Table of work function, density of states near the Fermi level and surface energy for films with (0001) faces

Below are the work function, density of states near the Fermi level and surface energy of 17 films with (0001) faces. These were computed, not measured. We used r2SCAN as run in VASP 6.6.1.

```json
[
  {"crystal": "Sb(0001)", "crystal structure": "R-3m", "film": "11.0 Å", "work function (eV)": 4.4, "DOS within 0.2 eV of the Fermi level (states/eV per atom)": 0.074, "surface energy (J/m²)": 0.2},
  {"crystal": "Bi(0001)", "crystal structure": "R-3m", "film": "7.8 Å", "work function (eV)": 4.2, "DOS within 0.2 eV of the Fermi level (states/eV per atom)": 0.144, "surface energy (J/m²)": 0.2},
  {"crystal": "BaPb3(0001)", "crystal structure": "R-3m", "film": "14.2 Å", "work function (eV)": 3.2, "DOS within 0.2 eV of the Fermi level (states/eV per atom)": 0.483, "surface energy (J/m²)": 0.4},
  {"crystal": "Li(0001)", "crystal structure": "R-3m", "film": "7.4 Å", "work function (eV)": 3.4, "DOS within 0.2 eV of the Fermi level (states/eV per atom)": 0.493, "surface energy (J/m²)": 0.5},
  {"crystal": "LiZn3(0001)", "crystal structure": "P6_3/mmc", "film": "4.3 Å", "work function (eV)": 3.9, "DOS within 0.2 eV of the Fermi level (states/eV per atom)": 0.363, "surface energy (J/m²)": 0.8},
  {"crystal": "Ga(0001)", "crystal structure": "R-3m", "film": "18.4 Å", "work function (eV)": 4.6, "DOS within 0.2 eV of the Fermi level (states/eV per atom)": 0.369, "surface energy (J/m²)": 0.9},
  {"crystal": "Al(0001)", "crystal structure": "P6_3/mmc", "film": "11.8 Å", "work function (eV)": 4.1, "DOS within 0.2 eV of the Fermi level (states/eV per atom)": 0.450, "surface energy (J/m²)": 0.9},
  {"crystal": "Nb3S4(0001)", "crystal structure": "P6_3/m", "film": "8.4 Å", "work function (eV)": 4.4, "DOS within 0.2 eV of the Fermi level (states/eV per atom)": 0.628, "surface energy (J/m²)": 1.2},
  {"crystal": "Pt4B(0001)", "crystal structure": "R-3m", "film": "15.8 Å", "work function (eV)": 5.5, "DOS within 0.2 eV of the Fermi level (states/eV per atom)": 0.674, "surface energy (J/m²)": 1.3},
  {"crystal": "PaPt3(0001)", "crystal structure": "P6_3/mmc", "film": "5.0 Å", "work function (eV)": 4.8, "DOS within 0.2 eV of the Fermi level (states/eV per atom)": 0.434, "surface energy (J/m²)": 1.4},
  {"crystal": "Pd2Pt7(0001)", "crystal structure": "P-31m", "film": "13.5 Å", "work function (eV)": 5.8, "DOS within 0.2 eV of the Fermi level (states/eV per atom)": 1.991, "surface energy (J/m²)": 1.6},
  {"crystal": "Ti4Al3(0001)", "crystal structure": "P6_3/m", "film": "11.2 Å", "work function (eV)": 4.3, "DOS within 0.2 eV of the Fermi level (states/eV per atom)": 0.911, "surface energy (J/m²)": 1.9},
  {"crystal": "Li3Ga2(0001)", "crystal structure": "R-3m", "film": "13.8 Å", "work function (eV)": 4.4, "DOS within 0.2 eV of the Fermi level (states/eV per atom)": 0.372, "surface energy (J/m²)": 2.0},
  {"crystal": "Zr(0001)", "crystal structure": "P6/mmm", "film": "5.2 Å", "work function (eV)": 3.7, "DOS within 0.2 eV of the Fermi level (states/eV per atom)": 1.331, "surface energy (J/m²)": 2.3},
  {"crystal": "HfNi3(0001)", "crystal structure": "R-3m", "film": "6.3 Å", "work function (eV)": 4.6, "DOS within 0.2 eV of the Fermi level (states/eV per atom)": 0.834, "surface energy (J/m²)": 2.4},
  {"crystal": "Zr3N2(0001)", "crystal structure": "R-3c", "film": "10.4 Å", "work function (eV)": 4.5, "DOS within 0.2 eV of the Fermi level (states/eV per atom)": 0.658, "surface energy (J/m²)": 2.6},
  {"crystal": "Ru(0001)", "crystal structure": "hcp", "film": "6.4 Å", "work function (eV)": 5.0, "DOS within 0.2 eV of the Fermi level (states/eV per atom)": 0.874, "surface energy (J/m²)": 2.7}
]
```

A higher surface energy generally went with a higher density of states near the Fermi level. This was a tendency, not a strict rule. Compare Li3Ga2(0001) with Nb3S4(0001). The surface energy of Li3Ga2(0001) was 2.0 J/m², that of Nb3S4(0001) was 1.2 J/m². The density of states near the Fermi level came to 0.372 states/eV per atom and 0.628 states/eV per atom. So the density of states near the Fermi level of Li3Ga2(0001) was lower, against the tendency.